## Maximum gap near the Fermi level and distance to the site's neighbours of antimony-doped crystals

Calculations with rev-vdW-DF2, run in Quantum ESPRESSO 7.5, supplied the maximum gap near the Fermi level and distance to the site's neighbours of the 13 antimony-doped crystals collected in the table below.

| crystal | crystal structure | defect | max. gap near the Fermi level (eV) | mean distance to neighbours (Å) |
|---|---|---|---|---|
| Mo4Te7S | P3m1 | Sb-doped, cell of 36 atoms | 0.21 | 2.87 |
| Sc4GeTe7 | P-3m1 | Sb-doped, cell of 36 atoms | 0.24 | 2.97 |
| WMoTeSe3 | P3m1 | Sb-doped, cell of 24 atoms | 0.25 | 2.71 |
| Mo2Te3Se | Pmm2 | Sb-doped, cell of 24 atoms | 0.34 | 2.78 |
| GeBi4Te7 | P-3m1 | Sb-doped, cell of 36 atoms | 0.38 | 3.18 |
| PbSe | Cmcm | Sb-doped, cell of 24 atoms | 0.42 | 3.16 |
| Mo2SeS3 | P-6m2 | Sb-doped, cell of 36 atoms | 0.43 | 2.80 |
| Sc2Ge2Te5 | P-3m1 | Sb-doped, cell of 36 atoms | 0.48 | 2.87 |
| W3MoSe8 | P-6m2 | Sb-doped, cell of 36 atoms | 0.74 | 2.75 |
| Al8Se7S | Pm | Sb-doped, cell of 32 atoms | 0.87 | 2.64 |
| SnPb3O4 | P4mm | Sb-doped, cell of 32 atoms | 0.94 | 2.13 |
| SiSn2S4 | P2_1/c | Sb-doped, cell of 28 atoms | 1.09 | 2.70 |
| MgPb3O4 | P4mm | Sb-doped, cell of 32 atoms | 1.70 | 2.10 |

In most cases, the crystals with the larger distance to the site's neighbours turn out to be the ones with the smaller maximum gap near the Fermi level. The comparison between Sb-doped Sc2Ge2Te5 and Sb-doped WMoTeSe3 breaks the pattern. The distance to the site's neighbours is 2.87 Å for Sb-doped Sc2Ge2Te5 and 2.71 Å for Sb-doped WMoTeSe3, but the maximum gap near the Fermi level of Sb-doped Sc2Ge2Te5, 0.48 eV, is larger than the 0.25 eV found for Sb-doped WMoTeSe3. Taken as a group, the 3 crystals that contain lead reach an average distance to the site's neighbours of 2.46 Å, whereas the rest average 2.83 Å. At one end of the range stands Sb-doped GeBi4Te7, whose distance to the site's neighbours of 3.18 Å is the largest here. At the other end is Sb-doped MgPb3O4, with 2.10 Å.